To get a feel for how such data can be read, we start from a table of 10 sheets that contain sulfur. Their electron affinity, band gap and ionisation energy were calculated with optB86b-vdW in VASP 6.6.1. It is important to know that the atomic positions and cell shapes came from an earlier relaxation with PBEsol.

| crystal | electron affinity (eV) | band gap (eV) | ionisation energy (eV) |
|---|---|---|---|
| Hf3SeS5 | 5.88 | 1.015 | 6.9 |
| Ge4SeS3 | 3.35 | 1.200 | 4.6 |
| Ge4Se3S | 3.42 | 1.002 | 4.4 |
| ZrSn2S6 | 5.75 | 0.951 | 6.7 |
| ZrTi2S6 | 5.78 | 0.235 | 6.0 |
| Ge2SeS | 3.38 | 1.117 | 4.5 |
| HfS2 | 5.96 | 1.074 | 7.0 |
| GeS | 3.31 | 1.312 | 4.6 |
| ZrHf2S6 | 5.33 | 1.131 | 6.5 |
| Hf3Se5S | 5.64 | 0.875 | 6.5 |

As a rule of thumb for this table, a higher ionisation energy mostly comes with a larger electron affinity, even if not every pair of crystals follows it. The comparison of GeS with Ge4Se3S goes against the trend. Although GeS has the higher ionisation energy of the two, 4.6 eV rather than 4.4 eV, its electron affinity is smaller: 3.31 eV against 3.42 eV. The mean electron affinity is 3.37 eV for the 4 crystals that contain germanium and 5.72 eV for the crystals that remain. Reading down the column, we find that the electron affinity is largest for HfS2, at 5.96 eV, and smallest for GeS, at 3.31 eV.